For 12 iodine-doped crystals I calculated the substitution energy and distance to the site's neighbours with SevenNet-0, running the calculations in SevenNet. The results are in the table that follows.

```json
[
  {"crystal": "MgCdTe2", "crystal structure": "P-4m2", "defect": "I-doped, cell of 32 atoms", "substitution energy (eV)": -0.16, "mean distance to neighbours (Å)": 3.0372},
  {"crystal": "NbPbS2", "crystal structure": "P6_3/mmc", "defect": "I-doped, cell of 32 atoms", "substitution energy (eV)": 1.11, "mean distance to neighbours (Å)": 2.7562},
  {"crystal": "MgZn5Te6", "crystal structure": "Cm", "defect": "I-doped, cell of 24 atoms", "substitution energy (eV)": -0.22, "mean distance to neighbours (Å)": 2.9141},
  {"crystal": "In2Se3", "crystal structure": "–", "defect": "I-doped, sheet, cell of 30 atoms", "substitution energy (eV)": -0.35, "mean distance to neighbours (Å)": 3.1823},
  {"crystal": "Pb2SeS", "crystal structure": "R-3m", "defect": "I-doped, cell of 28 atoms", "substitution energy (eV)": -0.10, "mean distance to neighbours (Å)": 3.3384},
  {"crystal": "MgZn4Se4S", "crystal structure": "R3m", "defect": "I-doped, cell of 30 atoms", "substitution energy (eV)": 0.63, "mean distance to neighbours (Å)": 2.8132},
  {"crystal": "CdS", "crystal structure": "P6_3mc", "defect": "I-doped, cell of 48 atoms", "substitution energy (eV)": 0.13, "mean distance to neighbours (Å)": 2.9728},
  {"crystal": "Li2Se", "crystal structure": "antifluorite", "defect": "I-doped, cell of 48 atoms", "substitution energy (eV)": 0.56, "mean distance to neighbours (Å)": 2.9304},
  {"crystal": "Bi3SbTe3Se3", "crystal structure": "–", "defect": "I-doped, sheet, cell of 20 atoms", "substitution energy (eV)": -0.25, "mean distance to neighbours (Å)": 3.2295},
  {"crystal": "Bi4Te3S3", "crystal structure": "–", "defect": "I-doped, sheet, cell of 20 atoms", "substitution energy (eV)": -0.59, "mean distance to neighbours (Å)": 3.2506},
  {"crystal": "Al4Te2SeS", "crystal structure": "–", "defect": "I-doped, sheet, cell of 32 atoms", "substitution energy (eV)": 0.32, "mean distance to neighbours (Å)": 2.9399},
  {"crystal": "HfSe2", "crystal structure": "–", "defect": "I-doped, sheet, cell of 36 atoms", "substitution energy (eV)": 0.28, "mean distance to neighbours (Å)": 2.9917}
]
```

I find the largest distance to the site's neighbours for I-doped Pb2SeS, 3.3384 Å, and the smallest for I-doped NbPbS2, 2.7562 Å. A higher substitution energy usually goes with a smaller distance to the site's neighbours here.

Compare I-doped HfSe2 with I-doped MgZn5Te6. Although I-doped HfSe2 has the higher substitution energy, 0.28 eV against -0.22 eV, its distance to the site's neighbours of 2.9917 Å is larger than that of I-doped MgZn5Te6, 2.9141 Å. The same kind of exception occurs with I-doped Pb2SeS and I-doped In2Se3. Although I-doped Pb2SeS has a higher substitution energy (-0.10 eV, versus -0.35 eV for I-doped In2Se3), its distance to the site's neighbours is larger, namely 3.3384 Å versus 3.1823 Å. Each defect is neutral, and its energy is taken relative to the pure elements with which atoms are exchanged.